Poisson's ratio, Young's modulus and Fermi velocity of crystals of two elements

Using CP2K 2026.2 at the PBE level, we obtain the Poisson's ratio, Young's modulus and Fermi velocity for 14 crystals of two elements. The table below summarizes them.

```
crystal	structure	Poisson's ratio	Young's modulus (GPa)	mean Fermi velocity (×10⁵ m/s)
SiGe	I-4m2	0.20	133	13.0
InCd3	Cu3Au type	0.45	11	12.9
TaW2	I4/mmm	0.30	315	7.6
Al2Ru	antifluorite	0.35	110	7.4
OsO3	ReO3 type	0.28	314	7.2
WN	WC type	0.31	439	7.1
ScC	rock salt	0.29	192	5.7
TiAl2	fluorite	0.45	21	4.1
YTl	CsCl type	0.36	49	3.9
AlPt3	Cu3Au type	0.31	264	3.7
Pt3Pb	Cu3Au type	0.38	128	2.9
TaGe	I4_1md	0.37	115	2.3
MoO3	ReO3 type	0.28	281	1.9
Ti3Ag	Cu3Au type	0.43	45	1.5
```

The table shows a general tendency for the Poisson's ratio to drop as the Young's modulus grows. WN and SiGe depart from the trend. With a Young's modulus of 439 GPa, WN exceeds SiGe (133 GPa), yet the Poisson's ratio of WN, 0.31, is higher than that of SiGe, 0.20.